For 13 crystals of the CsCl type, the table gives the density of states near the Fermi level and Fermi velocity as calculated with LDA (VWN). The calculations were run in FLEUR. Before these calculations, the structures had been relaxed with a different method, PBEsol. The mean atomic mass follows from the formula of each crystal, so it is known before any calculation is run.

| crystal | DOS within 0.2 eV of the Fermi level (states/eV per atom) | mean Fermi velocity (×10⁵ m/s) | mean atomic mass (u) |
|---|---|---|---|
| TiPt | 1.41 | 3.96 | 121.47 |
| HfCu | 1.40 | 2.75 | 121.02 |
| HfPb | 1.25 | 3.41 | 192.84 |
| LuMg | 1.16 | 3.65 | 99.64 |
| AlFe | 1.09 | 3.22 | 41.41 |
| HfSb | 1.03 | 4.55 | 150.12 |
| ScRu | 0.89 | 5.35 | 73.01 |
| ScAg | 0.86 | 4.33 | 76.41 |
| ScNi | 0.64 | 6.14 | 51.82 |
| SrHg | 0.61 | 6.37 | 144.11 |
| TaMo | 0.58 | 8.20 | 138.45 |
| GaIn | 0.41 | 14.31 | 92.27 |
| AlRh | 0.27 | 5.67 | 64.95 |

Across most of the table, the crystals with a higher Fermi velocity are the ones with a lower density of states near the Fermi level. This does not hold for TiPt and AlFe. Although TiPt has the higher Fermi velocity of the two (3.96 ×10⁵ m/s against 3.22 ×10⁵ m/s), its density of states near the Fermi level is higher, at 1.41 states/eV per atom against 1.09 states/eV per atom. Another case that does not follow the tendency is SrHg compared with AlRh. With 6.37 ×10⁵ m/s, SrHg has the higher Fermi velocity of the two, against 5.67 ×10⁵ m/s for AlRh, but its density of states near the Fermi level of 0.61 states/eV per atom is higher than the 0.27 states/eV per atom found for AlRh. The two ends of the Fermi velocity column are GaIn, whose value of 14.31 ×10⁵ m/s is the highest, and HfCu, whose value of 2.75 ×10⁵ m/s is the lowest.